The following table holds band gap, effective electron mass and effective hole mass of 10 crystals that contain zinc, as computed with PBEsol in VASP.

```
crystal,band gap (eV),electron mass (mₑ),hole mass (mₑ)
MgZn4CdO6 (R3),0.83,0.16,0.5
Mg3ZnS4 (R-3m),1.69,0.33,0.9
MgZnAlCuTe4 (I-4),1.34,0.12,0.3
ZnCdPbSe3 (P3m1),0.93,0.52,0.6
ScZn2PN4 (I-4),2.17,0.45,1.4
Zn7SeS6 (Imm2),1.77,0.16,0.4
ZnCdC2O6 (R32),3.15,0.70,2.1
ZnHgPb2S4 (Cm),0.60,0.21,1.0
Mg2Zn3HgTe6 (P3m1),0.51,0.07,0.2
Zn2SiO4 (I-42d),2.71,0.33,2.7
```

- The band gap and the effective hole mass tend to rise together here: a larger band gap usually comes with a larger effective hole mass.
- Compare Zn7SeS6 with ZnHgPb2S4: the band gap of Zn7SeS6 is larger (1.77 eV against 0.60 eV), and still its effective hole mass is smaller, at 0.4 mₑ against 1.0 mₑ.
- Among these crystals, ZnCdC2O6 shows the largest band gap (3.15 eV), while Mg2Zn3HgTe6 shows the smallest (0.51 eV).